The elastic constant C11, mean nearest-neighbour distance, elastic constant C44 and elastic constant C12 of elemental crystals

Using SevenNet-0 in SevenNet, we obtain the elastic constant C11, mean nearest-neighbour distance, elastic constant C44 and elastic constant C12 of 6 elemental crystals. The table below lists the results.

```
crystal	structure	C11 (GPa)	mean nearest-neighbour distance (Å)	C44 (GPa)	C12 (GPa)
Bi	bcc	50.77	3.46	9.82	52
Bi	Pm-3m	110.32	3.28	10.04	9
Sc	bcc	39.02	3.18	12.44	43
Au	I4/mmm	109.89	2.90	18.60	125
Al	hcp	113.09	2.85	21.55	65
Fe	bcc	120.87	2.46	110.10	83
```

The mean nearest-neighbour distance is largest for Bi (bcc), at 3.46 Å, and smallest for Fe, at 2.46 Å. The order of the crystals by elastic constant C44 is the exact reverse of their order by mean nearest-neighbour distance.